The following table holds calculated ionisation energy, electron affinity and minimum direct gap for 8 films that contain oxygen. The calculations used r2SCAN and were run in VASP. Before these calculations, the structures were relaxed with PBE.

```
crystal         crystal structure                    film  ionisation energy (eV)  electron affinity (eV)  minimum direct gap (eV)
Y2O3(0001)                  P-3m1                   5.9 Å                   6.667                     2.2                      4.7
LiAlO2(11-20)                R-3m                   4.2 Å                   5.534                     2.4                      3.1
Al2CO(11-20)                P-6m2                   6.9 Å                   5.379                     2.7                      2.9
HfO2(100)                  Pca2_1                   7.9 Å                   7.411                     2.9                      4.5
Zr2SnO6(010)                    –  8 Å, Sn at the surface                   6.099                     4.1                      2.1
SiO2(110)                       –  12 Å, O at the surface                   8.447                     4.2                      4.3
PbSb2O6(11-20)              P-31m                   8.1 Å                   7.523                     4.9                      2.7
SnO2(001)                  rutile                   6.5 Å                   7.231                     6.1                      1.1
```

As a tendency, the minimum direct gap is smaller in those crystals whose electron affinity is larger. The tendency does not hold for HfO2(100) and LiAlO2(11-20). Although HfO2(100) has a larger electron affinity (2.9 eV, compared with 2.4 eV), its minimum direct gap is larger: 4.5 eV against 3.1 eV. The electron affinity ranges from 2.2 eV for Y2O3(0001) to 6.1 eV for SnO2(001).